Density, mean nearest-neighbour distance and lattice parameter c of crystals of space group Pnma that contain ruthenium

The density, mean nearest-neighbour distance and lattice parameter c shown below were not measured but calculated, with PBEsol in the unnamed plane-wave code, for 7 crystals of space group Pnma that contain ruthenium.

```
crystal,density (g/cm³),mean nearest-neighbour distance (Å),c (Å)
RuGe,10.0,2.485,6.433
RuSi,8.1,2.435,6.317
CaRuO3,5.7,2.037,5.277
ZrRuP,8.3,2.501,7.280
ZrRuSi,7.7,2.553,7.237
Ru2Si,9.9,2.436,7.388
Al2Ru,6.2,2.557,7.965
```

Knowing the lattice parameter c of a crystal in this table does not tell us much about its density, since the two show no clear relation here. If we sort the table by density, RuGe comes out on top with 10.0 g/cm³, and CaRuO3 sits at the bottom with 5.7 g/cm³.